## Computed maximum gap near the Fermi level, change in volume per atom, distance to the site's neighbours and substitution energy of point defects in crystals that contain barium

For 13 point defects in crystals that contain barium, the maximum gap near the Fermi level, change in volume per atom, distance to the site's neighbours and substitution energy were calculated with r2SCAN in the unnamed plane-wave code and collected in the table below.

```
crystal    crystal structure                      defect  max. gap near the Fermi level (eV)  change in volume (%)  mean distance to neighbours (Å)  substitution energy (eV)
Ba2LaRuO6                R-3  Cl-doped, cell of 30 atoms                                 0.7                  3.35                            2.420                       1.4
BaZrO3                I4/mcm  Sb-doped, cell of 30 atoms                                 2.6                  0.39                            2.133                       7.8
Ba2In2O5                Ima2  Cd-doped, cell of 36 atoms                                 1.4                  0.37                            2.284                       2.7
Ba2ZnAsN              P2_1/m  Al-doped, cell of 40 atoms                                 0.8                  0.24                            1.797                      -0.3
Ba2MgAs2              Cmc2_1  Rb-doped, cell of 30 atoms                                 1.3                  0.22                            3.428                       2.5
Ba2CaWO6                I4/m   K-doped, cell of 30 atoms                                 3.3                  0.17                            3.017                       4.7
BaTiO3                   R3m  Rb-doped, cell of 45 atoms                                 2.8                  0.01                            2.886                       5.2
Ba4Ta2O9              P6_3/m  Nb-doped, cell of 30 atoms                                 4.4                  0.00                            1.882                       0.6
BaSi2                   Pnma  Zn-doped, cell of 48 atoms                                 0.8                 -0.01                            2.711                       1.2
Ba2CaMoO6               I4/m  La-doped, cell of 30 atoms                                 2.4                 -0.93                            2.910                      -0.6
Ba3MoO6                 C2/m  Sr-doped, cell of 40 atoms                                 2.4                 -1.65                            2.472                      -0.7
BaO                NiAs type  Ca-doped, cell of 36 atoms                                 2.9                 -1.76                            2.544                      -0.1
BaBiO3                   R-3  Ge-doped, cell of 30 atoms                                 0.9                 -4.89                            1.943                      -1.4
```

A larger change in volume per atom tended to go with a higher substitution energy in this table. Cl-doped Ba2LaRuO6 and Rb-doped BaTiO3 did not fit this. The change in volume per atom of Cl-doped Ba2LaRuO6 was larger (3.35 % against 0.01 %), but its substitution energy, 1.4 eV, was lower than the 5.2 eV of Rb-doped BaTiO3. The substitution energy was highest for Sb-doped BaZrO3 and lowest for Ge-doped BaBiO3, with values of 7.8 eV and -1.4 eV. The defects were neutral, and their energies are for atoms exchanged with the pure elements.